## Calculated volume per atom and formation energy of crystals that contain antimony

Using VASP 6.6.1, I obtained the volume per atom and formation energy of 9 crystals that contain antimony at the revTPSS level. These calculated values are listed in the table. The mean atomic mass is given for reference and comes from the chemical formula, not from any calculation.

```
crystal       structure  volume per atom (Å³)  formation energy (eV/atom)  mean atomic mass (u)
BSbO4            P3_121                11.525                     −1.5910                    33
B2SbN              P3m1                11.897                      0.7972                    39
Sr2NbSbO6          I4/m                14.524                     −2.3999                    49
LiSbSe2            Pmmn                22.788                     −0.6953                    72
PtSb4              Ccce                24.638                     −0.1079                   136
Ga4SbAs5            I-4                24.885                     −0.0945                    78
Al3GaB2Sb6         P31m                25.170                      0.1892                    75
GaSb        zinc blende                28.714                     −0.0974                    96
In4SbAsP2          Pmm2                28.743                     −0.1001                    90
```

On the whole, the mean atomic mass rises with the volume per atom: where the volume per atom is larger, the mean atomic mass is mostly higher too. I find a departure from this tendency in Al3GaB2Sb6 and PtSb4. The volume per atom is 25.170 Å³ for Al3GaB2Sb6 and 24.638 Å³ for PtSb4, so it is larger for Al3GaB2Sb6, yet the mean atomic mass of Al3GaB2Sb6, 75 u, is lower than the 136 u of PtSb4.